## The mean nearest-neighbour distance and band gap of crystals of space group Amm2 from calculation

For 12 crystals of space group Amm2, the table gives the mean nearest-neighbour distance and band gap as calculated with SCAN in VASP 6.6.1.

```json
[
  {"crystal": "In4SbP3", "mean nearest-neighbour distance (Å)": 2.5834, "band gap (eV)": 0.00},
  {"crystal": "ScHf5FeSb2", "mean nearest-neighbour distance (Å)": 2.7256, "band gap (eV)": 0.00},
  {"crystal": "NbAlRu", "mean nearest-neighbour distance (Å)": 2.5980, "band gap (eV)": 0.00},
  {"crystal": "Sc2Hf4FeSb2", "mean nearest-neighbour distance (Å)": 2.7316, "band gap (eV)": 0.00},
  {"crystal": "HfWSi4", "mean nearest-neighbour distance (Å)": 2.5812, "band gap (eV)": 0.00},
  {"crystal": "TaCr2WP4", "mean nearest-neighbour distance (Å)": 2.3649, "band gap (eV)": 0.00},
  {"crystal": "Sc5HfFeSb2", "mean nearest-neighbour distance (Å)": 2.7771, "band gap (eV)": 0.00},
  {"crystal": "Al2In4B2Sb3As5", "mean nearest-neighbour distance (Å)": 2.3729, "band gap (eV)": 0.00},
  {"crystal": "MgCd3O4", "mean nearest-neighbour distance (Å)": 2.0709, "band gap (eV)": 0.66},
  {"crystal": "Al4Sb3As", "mean nearest-neighbour distance (Å)": 2.5724, "band gap (eV)": 0.77},
  {"crystal": "MgZnCd2O4", "mean nearest-neighbour distance (Å)": 2.0133, "band gap (eV)": 0.89},
  {"crystal": "BaTi2PbO6", "mean nearest-neighbour distance (Å)": 2.0351, "band gap (eV)": 2.59}
]
```

Sc5HfFeSb2 has the largest mean nearest-neighbour distance in the table (2.7771 Å), and MgZnCd2O4 has the smallest mean nearest-neighbour distance (2.0133 Å). The crystals with a larger mean nearest-neighbour distance mostly have a smaller band gap. Against this tendency, Al4Sb3As has a larger mean nearest-neighbour distance than TaCr2WP4 (2.5724 Å and 2.3649 Å) and still a larger band gap (0.77 eV and 0.00 eV).